Computed effective hole mass and band gap of crystals that contain indium

For 10 crystals that contain indium I ran PBE calculations in CP2K 2026.2. The table gives the resulting effective hole mass and band gap. The structures were relaxed beforehand with PBEsol. I took the mean atomic mass from the formula, not from the calculations.

| crystal | structure | hole mass (mₑ) | band gap (eV) | mean atomic mass (u) |
|---|---|---|---|---|
| ScInCu2O4 | P312 | 3.547 | 1.194 | 43.86 |
| Y3Al3In2N8 | Cm | 0.656 | 1.229 | 43.09 |
| AlGa4In2N7 | Imm2 | 0.385 | 0.855 | 45.25 |
| YSc2InN4 | Cm | 0.421 | 0.752 | 43.71 |
| Al3GaInAs5 | Pm | 0.171 | 0.796 | 64.01 |
| Ga2InAs2P | I-4m2 | 0.075 | 0.398 | 72.51 |
| Al3In2AsP4 | Imm2 | 0.394 | 1.537 | 50.94 |
| In6AsP5 | Cm | 0.102 | 0.503 | 76.56 |
| Al2InP3 | Cm | 0.374 | 1.825 | 43.62 |
| ScAlGaInSe6 | R3 | 0.733 | 0.563 | 73.03 |

Where the band gap is larger, the mean atomic mass is mostly lower. Compare Al3In2AsP4 and YSc2InN4. The band gap of Al3In2AsP4 is larger (1.537 eV against 0.752 eV), but its mean atomic mass, 50.94 u, is higher than that of YSc2InN4, 43.71 u. I split the table: 4 crystals contain gallium, with a mean band gap of 0.653 eV. The rest have a mean of 1.173 eV.

PBE tends to give band gaps below the measured values.